Tabulated minimum direct gaps for crystals of space group I-4

The following table gives the calculated minimum direct gaps of 6 crystals of space group I-4. The calculations were carried out with revPBE in GPAW. The structures used here had previously been relaxed with PBE. Unlike the other quantities, the mean atomic mass follows from the formula and is not a calculated result.

```
crystal     minimum direct gap (eV)  mean atomic mass (u)
MgZnCd2Te4                    1.216                 103.1
BeSO4                         7.274                  17.5
MgZnCd2S4                     1.879                  55.3
GaPSe4                        1.872                  69.4
MgZnCd2Se4                    1.245                  78.8
Mg2SiSnN4                     2.364                  31.4
```

The values of the minimum direct gap extend from 1.216 eV, obtained for MgZnCd2Te4, up to 7.274 eV, obtained for BeSO4. Without a single exception, the sequence of the crystals by the mean atomic mass runs opposite to their sequence by the minimum direct gap. The 3 crystals that contain cadmium have a mean minimum direct gap of 1.447 eV, while the mean for the remaining crystals is 3.837 eV.